# Mean nearest-neighbour distance and surface energy of films with (100) faces

The table below lists the mean nearest-neighbour distance and surface energy of 10 films with (100) faces, as calculated with PBEsol in GPAW.

| crystal | crystal structure | film | mean nearest-neighbour distance (Å) | surface energy (J/m²) |
|---|---|---|---|---|
| Hf4TiC5(100) | C2/m | 13.9 Å | 2.18 | 4.285 |
| WGe2(100) | I4/mmm | 5.0 Å | 2.55 | 1.968 |
| VMoGe4(100) | P2_1/m | 6.3 Å | 2.54 | 1.938 |
| Al4CuRu(100) | I422 | 11.9 Å | 2.50 | 1.837 |
| TiGe2(100) | Fddd | 6.3 Å | 2.54 | 1.830 |
| PtIrGe2(100) | Pmn2_1 | 7.4 Å | 2.44 | 1.777 |
| NbAs2(100) | C2/m | 16.3 Å | 2.61 | 1.671 |
| AlGa(100) | Cmmm | 10.1 Å | 2.86 | 0.816 |
| SnPb2TeSe2(100) | Imm2 | 6.5 Å | 2.92 | 0.497 |
| GeSn(100) | C2/m | 5.4 Å | 2.68 | 0.494 |

A larger mean nearest-neighbour distance is usually accompanied by a lower surface energy in this table. Not every pair follows the trend. WGe2(100), whose mean nearest-neighbour distance is larger than that of PtIrGe2(100) (2.55 Å versus 2.44 Å), has a surface energy of 1.968 J/m², which is higher than the 1.777 J/m² found for PtIrGe2(100). The surface energy ranges from 0.494 J/m² for GeSn(100) to 4.285 J/m² for Hf4TiC5(100).